Calculated mean nearest-neighbour distance, formation energy and density of crystals of three elements

For 11 crystals of three elements we calculated the mean nearest-neighbour distance, formation energy and density with PBEsol in VASP. The values are set out in the following table.

```
crystal,structure,mean nearest-neighbour distance (Å),formation energy (eV/atom),density (g/cm³)
Al6MoO12,R-3,1.87,-2.7847,4.3
Ga2Se2S,Cm,2.35,-0.5850,4.7
GaCuF4,R-3m,2.04,-1.8231,5.4
WMoO6,Pmma,1.82,-2.0671,5.6
YBO3,cubic perovskite,1.86,-2.4695,6.0
Ge3SnTe4,Cmmm,2.96,-0.1288,6.5
Fe3RuSi4,R3,2.29,-0.6326,7.0
HfTi5N6,P2/m,2.10,-1.9438,7.2
Ni2Cu3Ag,Amm2,2.49,0.0948,9.7
WSiGe,Pmc2_1,2.52,-0.2170,10.6
CoAu5Sn6,P-3m1,2.72,-0.1926,11.4
```

A higher formation energy tends to go with a larger mean nearest-neighbour distance, although not in every case. This does not hold for every pair. WMoO6 has the higher formation energy (-2.0671 eV/atom against -2.7847 eV/atom for Al6MoO12), yet its mean nearest-neighbour distance is smaller: 1.82 Å against 1.87 Å. The formation energy ranges from -2.7847 eV/atom for Al6MoO12 to 0.0948 eV/atom for Ni2Cu3Ag. Splitting the table, the 3 crystals that contain oxygen give a mean formation energy of -2.4404 eV/atom and the others -0.6785 eV/atom.